### Shear modulus, maximum zone-centre phonon frequency without LO shift and Debye temperature of crystals of three elements

For each of 14 crystals of three elements, the table gives the shear modulus, maximum zone-centre phonon frequency without LO shift and Debye temperature as calculated with PET-MAD-S 1.6 in UPET.

```
crystal            shear modulus (GPa)  max. phonon at Γ, no LO shift (cm⁻¹)  elastic Debye temperature (K)
LiAg4Sb2 (R-3m)                   8.30                                 248.4                         126.36
CdPbAs2 (P-4m2)                  18.56                                 197.7                         181.66
Cd6TeS5 (C2)                     14.85                                 287.1                         194.09
Hg3Os4Si3 (C2/m)                 41.58                                 463.3                         224.08
Na2Hf3Cl8 (R3m)                  17.67                                 288.4                         224.30
In8Sb3P5 (Pm)                    25.33                                 317.0                         239.98
Mg3ZnSe4 (R-3m)                  36.98                                 335.9                         342.29
ZrAlPd (Imma)                    84.06                                 413.1                         435.42
ZrTa6C7 (C2/m)                  146.75                                 636.8                         491.23
Hf4BC3 (Pm-3m)                  158.17                                 571.7                         502.56
Ti2Ta3C5 (I4/mmm)               163.97                                 641.0                         582.50
Ti3WN4 (P-3m1)                  181.79                                 560.1                         730.45
Ti3CN2 (Cmmm)                   167.98                                 611.9                         876.39
ScVC2 (R-3m)                    169.82                                 738.8                         898.05
```

Of all the entries, Ti3WN4 has the highest shear modulus, at 181.79 GPa. The lowest shear modulus, 8.30 GPa, is found for LiAg4Sb2. As a tendency, a higher shear modulus goes with a higher Debye temperature. For Hg3Os4Si3 and In8Sb3P5 the order is different: Hg3Os4Si3 has the higher shear modulus (41.58 GPa versus 25.33 GPa), while its Debye temperature (224.08 K) is lower than that of In8Sb3P5 (239.98 K). Averaged over the 5 crystals that contain carbon, the shear modulus is 161.34 GPa. The remaining crystals average 47.68 GPa.